Below are density and volume per atom of 10 crystals of space group Pm-3m that contain tellurium. All values were calculated in VASP 6.6.1 with PBE.

```
crystal   density (g/cm³)  volume per atom (Å³)
Pt3WTe               12.9                  23.2
Pb4Te3Se              7.8                  34.2
Pb4TeSe3              7.9                  31.5
LiP4Te3               5.1                  21.0
InTe4                 5.1                  40.3
Be3Te4                6.1                  20.8
Bi2Te3                6.6                  40.2
Cd2Te3                5.6                  35.9
TiW3Te               10.6                  22.8
Os3ReTe              13.8                  21.2
```

The volume per atom does not follow the density in any clear way here. Dividing the mean atomic mass in u by the volume per atom in Å³ and multiplying by 1.6605 gives the density in g/cm³. The volume per atom ranges from 20.8 Å³ for Be3Te4 to 40.3 Å³ for InTe4.